For 10 crystals that contain platinum, the table gives the formation energy, elastic constant C11 and elastic constant C44 as calculated with MACE-MPA-0 in MACE. Only the mean atomic mass derives from the formula itself, not from the calculations.

| crystal | mean atomic mass (u) | formation energy (eV/atom) | C11 (GPa) | C44 (GPa) |
|---|---|---|---|---|
| PtRu7 (P-6m2) | 112.82 | 0.019 | 627.0 | 149 |
| Ni2Pd2Pt3 (R3m) | 130.78 | 0.017 | 317.6 | 50 |
| Au8Pt (I4/mmm) | 196.76 | 0.013 | 186.9 | 33 |
| MnFe7Ni5Pt (P4mm) | 66.74 | -0.033 | 318.0 | 115 |
| FeNi4Cu2Pt (P4mm) | 76.60 | -0.036 | 241.8 | 108 |
| PtW3 (Pm-3n) | 186.65 | -0.046 | 542.0 | 61 |
| FeCo2Ni4Pt (P-4m2) | 75.45 | -0.053 | 301.6 | 135 |
| V7Pt (Im-3m) | 68.96 | -0.198 | 294.8 | 60 |
| Pt3SnTe8 (P-3m1) | 143.73 | -0.362 | 122.1 | 27 |
| PtSn2 (fluorite) | 144.17 | -0.466 | 132.1 | 18 |

The elastic constant C11 ranges from 122.1 GPa for Pt3SnTe8 to 627.0 GPa for PtRu7. A higher elastic constant C44 largely goes together with a higher elastic constant C11, though not for every pair of crystals. Compared with Ni2Pd2Pt3, FeNi4Cu2Pt has a higher elastic constant C44 (108 GPa against 50 GPa) but a lower elastic constant C11 (241.8 GPa against 317.6 GPa), contrary to the trend. Although the elastic constant C44 of PtW3 (61 GPa) is close to that of V7Pt (60 GPa), the two differ clearly in elastic constant C11, with 542.0 GPa and 294.8 GPa.